Listed: maximum atomic spin moment and gap between filled and empty levels of 7 point defects in crystals that contain sulfur. All values were calculated with r2SCAN+rVV10 in the unnamed plane-wave code. The calculations used structures previously relaxed with r2SCAN.

| crystal | crystal structure | defect | max. spin moment of an atom (μB) | gap between filled and empty levels (eV) |
|---|---|---|---|---|
| KAuS | Cmcm | Bi-doped, cell of 24 atoms | 0.20 | 0.572 |
| Rb4Ni3Pd3S8 | C2 | Ga-doped, cell of 36 atoms | 0.78 | 0.383 |
| ZnGa2S4 | I-4 | Ga vacancy (site 2 of 2), cell of 34 atoms | 0.37 | 0.228 |
| Ag2SO3 | P2_1/c | Ga-doped, cell of 48 atoms | 0.24 | 0.069 |
| Cu2ZnSnS4 | I-42m | Fe-doped, cell of 32 atoms | 3.59 | 0.000 |
| NaCrS2 | R-3m | Cr vacancy, cell of 27 atoms | 2.63 | 0.000 |
| CuSbS2 | Pnma | W-doped, cell of 32 atoms | 0.47 | 0.000 |

A larger gap between filled and empty levels tends to go with a smaller maximum atomic spin moment, though not in every case. Ga-doped Rb4Ni3Pd3S8 and Ga-doped Ag2SO3 run against this. Ga-doped Rb4Ni3Pd3S8 has the larger gap between filled and empty levels (0.383 eV against 0.069 eV), but its maximum atomic spin moment, 0.78 μB, is larger than the 0.24 μB of Ga-doped Ag2SO3.